Screening of crystals of space group P3m1: formation energy and band gap

For each of 15 crystals of space group P3m1, the formation energy and band gap given in the table were obtained from rSCAN calculations carried out with VASP.

```json
[
  {"crystal": "LaScO3", "formation energy (eV/atom)": -3.664, "band gap (eV)": 3.948},
  {"crystal": "CaZnSeS", "formation energy (eV/atom)": -1.389, "band gap (eV)": 2.273},
  {"crystal": "AlBN2", "formation energy (eV/atom)": -1.156, "band gap (eV)": 4.888},
  {"crystal": "Zn3SeS2", "formation energy (eV/atom)": -0.927, "band gap (eV)": 2.108},
  {"crystal": "Cd3SeS2", "formation energy (eV/atom)": -0.769, "band gap (eV)": 1.132},
  {"crystal": "CdPbS2", "formation energy (eV/atom)": -0.589, "band gap (eV)": 1.443},
  {"crystal": "CdPbSe2", "formation energy (eV/atom)": -0.570, "band gap (eV)": 1.208},
  {"crystal": "Ga3As2P", "formation energy (eV/atom)": -0.473, "band gap (eV)": 1.248},
  {"crystal": "AlGaInSb3", "formation energy (eV/atom)": -0.231, "band gap (eV)": 0.164},
  {"crystal": "Hg3SeS2", "formation energy (eV/atom)": -0.216, "band gap (eV)": 0.000},
  {"crystal": "NbRuCN", "formation energy (eV/atom)": -0.143, "band gap (eV)": 0.000},
  {"crystal": "AlInBi2", "formation energy (eV/atom)": -0.006, "band gap (eV)": 0.000},
  {"crystal": "HgSiPN", "formation energy (eV/atom)": 0.071, "band gap (eV)": 0.341},
  {"crystal": "Si4Ge7Sn5", "formation energy (eV/atom)": 0.128, "band gap (eV)": 0.000},
  {"crystal": "Si4Sn5Pb7", "formation energy (eV/atom)": 0.321, "band gap (eV)": 0.000}
]
```

In the majority of cases, the crystals of larger band gap are those of lower formation energy. HgSiPN and Hg3SeS2 go against this tendency. HgSiPN has the larger band gap of the two (0.341 eV against 0.000 eV). Yet its formation energy is higher: 0.071 eV/atom against -0.216 eV/atom. Crystals that contain silicon, 3 in number, show a mean band gap of 0.114 eV, while the others show 1.534 eV. Along the series Zn3SeS2 2.108 eV, Cd3SeS2 1.132 eV, Hg3SeS2 0.000 eV, in which one element moves down a group of the periodic table, the band gap falls at each step.